Below are the formation energy and density of states at the Fermi level of 11 crystals that contain platinum. The values come from PBEsol calculations done in Quantum ESPRESSO, not from measurement. No calculation was needed for the mean atomic mass, which is given by the formula.

| crystal | structure | mean atomic mass (u) | formation energy (eV/atom) | DOS at the Fermi level (states/eV per atom) |
|---|---|---|---|---|
| NiPt2IrSi4 | Pm | 94 | -0.722 | 0.24 |
| PdPtGe2 | P4mm | 112 | -0.446 | 0.16 |
| Zn2PdPt | Pmmm | 108 | -0.579 | 0.20 |
| NiPdPt2Si4 | Pm | 83 | -0.665 | 0.26 |
| CoPt2Si6 | Immm | 69 | -0.545 | 0.16 |
| Hf3Ti3Al2Pt | Amm2 | 103 | -0.414 | 0.96 |
| CoPtRuSi6 | I4mm | 58 | -0.478 | 0.38 |
| NiPtSiGe | P2_1 | 89 | -0.366 | 0.39 |
| NiPtSi | P6_3/mmc | 94 | -0.521 | 0.55 |
| Zn5Ni4Pt | C2/m | 76 | -0.321 | 0.26 |
| LaYPt4Si4 | P4mm | 112 | -1.155 | 0.52 |

No clear tendency links the formation energy to the density of states at the Fermi level in this table. The 3 crystals that contain palladium have a mean density of states at the Fermi level of 0.21 states/eV per atom, the others one of 0.43 states/eV per atom.